# Calculated minimum direct gaps for crystals that contain tin

The table below lists the minimum direct gaps of 6 crystals that contain tin, calculated with rSCAN in VASP. Each crystal structure was first relaxed with r2SCAN+D3(BJ), and the calculations were then performed on the relaxed structures. Note the mean atomic mass column: it comes straight from the formula rather than from the calculations.

| crystal | structure | minimum direct gap (eV) | mean atomic mass (u) |
|---|---|---|---|
| PtSnTe2S2 | P2/m | 0.454 | 106 |
| Zr2Sn3Se10 | C2/m | 0.810 | 89 |
| Hf2SnS6 | C2/m | 1.704 | 74 |
| SnS2 | P6_3mc | 1.878 | 61 |
| ZnSn5O6 | Pm | 1.911 | 63 |
| MgSn5O6 | Pm | 2.124 | 59 |

The largest minimum direct gap here is that of MgSn5O6, 2.124 eV, and the smallest is found for PtSnTe2S2, 0.454 eV. The mean atomic mass and the minimum direct gap broadly move in opposite directions. A crystal with a higher mean atomic mass will usually have a smaller minimum direct gap, though not always. ZnSn5O6 and SnS2 go against this tendency. The mean atomic mass is higher for ZnSn5O6 (63 u) than for SnS2 (61 u), whereas the minimum direct gap of ZnSn5O6, 1.911 eV, is larger than that of SnS2, 1.878 eV.